For 6 crystals of space group R-3m I have put together the band gaps below. None of these numbers are measured. They come from PBE+D4 calculations run in the unnamed code. The mean atomic mass is not a result of the calculations. It follows directly from the formula.

| crystal | band gap (eV) | mean atomic mass (u) |
|---|---|---|
| Bi | 0.0 | 208.98 |
| PbI2 | 2.2 | 153.67 |
| Sb | 0.0 | 121.76 |
| K4HgGe2 | 0.0 | 71.75 |
| LiGaO2 | 4.0 | 27.17 |
| LiAlO2 | 6.4 | 16.48 |

There is a tendency for a higher mean atomic mass to go with a smaller band gap. It is a tendency, not a strict rule. The tendency does not hold for PbI2 and K4HgGe2. Although PbI2 has a higher mean atomic mass (153.67 u against 71.75 u), its band gap (2.2 eV) is larger than that of K4HgGe2 (0.0 eV).